# Films with (001) faces: surface energy, maximum atomic spin moment and mean nearest-neighbour distance

Calculated values of the surface energy, maximum atomic spin moment and mean nearest-neighbour distance are reported here for 19 films with (001) faces. All calculations used PBE as implemented in Quantum ESPRESSO 7.5.

```
crystal,crystal structure,film,surface energy (J/m²),max. spin moment of an atom (μB),mean nearest-neighbour distance (Å)
Ti3Al2Cu(001),P2/m,20.4 Å,1.8,0.617,2.688
MnS(001),rock salt,20.4 Å,0.3,4.131,2.523
Ni3Pt(001),C2/c,5.5 Å,2.1,0.849,2.487
Fe2Ni3(001),Immm,19.0 Å,2.3,2.794,2.478
CoTe2(001),Pnnm,9.8 Å,0.5,0.242,2.478
Co5Ru(001),P2/m,12.4 Å,2.2,1.931,2.477
Cr3Se4(001),C2/m,11.4 Å,1.0,3.135,2.465
Fe(001),bcc,21.3 Å,2.5,2.977,2.455
Fe3Ni2(001),Immm,13.3 Å,2.2,2.697,2.452
KMnS2(001),C2/c,9.7 Å,0.5,2.683,2.447
FeCo(001),Imma,16.1 Å,2.3,2.888,2.435
Ti2FeS4(001),C2/m,5.3 Å,0.4,2.873,2.385
MnSi(001),P2_13,4.5 Å,2.0,2.740,2.359
Co(001),Fd-3m,7.6 Å,2.4,1.907,2.342
Co3Se4(001),C2/m,10.7 Å,1.0,0.939,2.312
Sr2VO4(001),I4/mmm,6.4 Å,0.6,0.570,2.145
Zr3VO8(001),Immm,6.8 Å,0.4,0.692,1.955
TiNbO4(001),P2_1/c,10.2 Å,1.0,0.435,1.913
MnO2(001),rutile,4.3 Å,2.0,2.576,1.807
```

The largest maximum atomic spin moment in the table belongs to MnS(001) (4.131 μB). The smallest belongs to CoTe2(001) (0.242 μB). Comparing mean nearest-neighbour distance with maximum atomic spin moment across the table reveals no clear trend.